## Computed band gaps of crystals that contain oxygen

This log entry collects the band gaps of 10 crystals that contain oxygen, calculated at the PBE level in VASP. No relaxation was part of these runs. The structures had already been relaxed with PBEsol. Unlike the other columns, the mean atomic mass was not obtained from the calculations. It follows from the formula.

| crystal | structure | band gap (eV) | mean atomic mass (u) |
|---|---|---|---|
| Ba2HfTiO6 | P4mm | 2.479 | 60 |
| NaLiNb2O6 | R3 | 3.137 | 31 |
| LiCuO2 | C2/m | 0.356 | 26 |
| BaSr2Ru3O9 | P4/mmm | 0.000 | 51 |
| LuVO4 | I4_1/a | 2.515 | 48 |
| ZrSnPb2O6 | P4/mmm | 2.444 | 72 |
| InCu3O2 | R-3m | 0.000 | 56 |
| Mn2SeO | R-3m | 0.000 | 51 |
| Sr2TiCoO6 | P4/mmm | 0.000 | 38 |
| LaNbO4 | I4_1/a | 4.169 | 49 |

For this set, mean atomic mass shows no obvious dependence on band gap.

Not all of these crystals are known to be makeable, and calculations like these cannot tell. Some are paper crystals only.